For this exercise, 7 crystals of space group Cmce were calculated with PBEsol in the unnamed code, and the table gives their volume per atom and density. Unlike the other columns, the mean atomic mass comes straight from the formula and not from the calculations.

| crystal | volume per atom (Å³) | density (g/cm³) | mean atomic mass (u) |
|---|---|---|---|
| Ru | 14.3 | 11.76 | 101.1 |
| Rh | 14.9 | 11.49 | 102.9 |
| Cu | 11.9 | 8.88 | 63.5 |
| Ga | 19.0 | 6.07 | 69.7 |
| As | 21.8 | 5.72 | 74.9 |
| Cs | 129.2 | 1.71 | 132.9 |
| Mg | 23.9 | 1.69 | 24.3 |

Crystals with a larger volume per atom mostly have a lower density. Check Ru and Cu for yourself. Ru has the larger volume per atom (14.3 Å³, against 11.9 Å³ for Cu), yet its density (11.76 g/cm³) is higher than that of Cu (8.88 g/cm³).

Why is Ru denser than Cu when its atoms take up more room? Its atoms are heavier on average, 101.1 u against 63.5 u, and that accounts for the difference. In this set, no crystal has a volume per atom above that of Cs (129.2 Å³), and none has one below that of Cu (11.9 Å³).